Formation energy and mean nearest-neighbour distance: results for crystals of space group P3m1 that contain carbon

For 9 crystals of space group P3m1 that contain carbon, formation energy and mean nearest-neighbour distance were calculated with PBEsol using Quantum ESPRESSO 7.5. The results are listed below. Unlike the other columns, mean atomic mass follows from the formula alone.

```
crystal     formation energy (eV/atom)  mean nearest-neighbour distance (Å)  mean atomic mass (u)
Zr2CN                            -1.49                                 2.29                  52.1
Hf2MoCN2                         -1.24                                 2.18                  82.2
ZrNb2CN2                         -1.21                                 2.21                  52.8
Ta2WCN2                          -0.92                                 2.19                  97.6
NbVC                             -0.49                                 2.08                  52.0
TiAl2Mo3C2                       -0.40                                 2.26                  51.7
Ti2TaSi3C6                       -0.11                                 1.95                  36.1
HfSiGeC                          -0.10                                 2.08                  72.8
Si5PbC6                           0.16                                 1.90                  35.0
```

Of all entries, Zr2CN shows the largest mean nearest-neighbour distance and Si5PbC6 the smallest: 2.29 Å against 1.90 Å. Mean nearest-neighbour distance and formation energy tend to move in opposite directions: where mean nearest-neighbour distance is larger, formation energy is usually lower. TiAl2Mo3C2 and Hf2MoCN2 do not fit this pattern. Mean nearest-neighbour distance is larger for TiAl2Mo3C2 (2.26 Å against 2.18 Å), while its formation energy is higher (-0.40 eV/atom against -1.24 eV/atom).